The following table contains the mean nearest-neighbour distance and maximum atomic spin moment of 10 crystals that contain nickel. These values were obtained by calculation with PBEsol, run in VASP 6.6.1.

```
crystal,structure,mean nearest-neighbour distance (Å),max. spin moment of an atom (μB)
Fe3NiPtIr,P4mm,2.49,2.951
FeNi,WC type,2.47,2.375
NdAl3NiPd,P6_3/mmc,2.65,2.991
CoNi3Pt8,Pm-3m,2.46,1.997
MnCoNi2Pd2Pt2,Pmmm,2.61,3.580
FeCoNi3Pd3,P4mm,2.50,3.040
FeCo3Ni2,P3m1,2.44,2.314
AlFe3Co2Ni2,I4mm,2.42,2.729
GdNiSi,P4/nmm,2.53,6.900
CrFeNiCu,P4mm,2.42,2.258
```

The maximum atomic spin moment and the mean nearest-neighbour distance generally rose together: a larger maximum atomic spin moment mostly went with a larger mean nearest-neighbour distance. This tendency did not hold for AlFe3Co2Ni2 and CoNi3Pt8. Although AlFe3Co2Ni2 had the larger maximum atomic spin moment (2.729 μB against 1.997 μB), its mean nearest-neighbour distance of 2.42 Å was smaller than the 2.46 Å of CoNi3Pt8.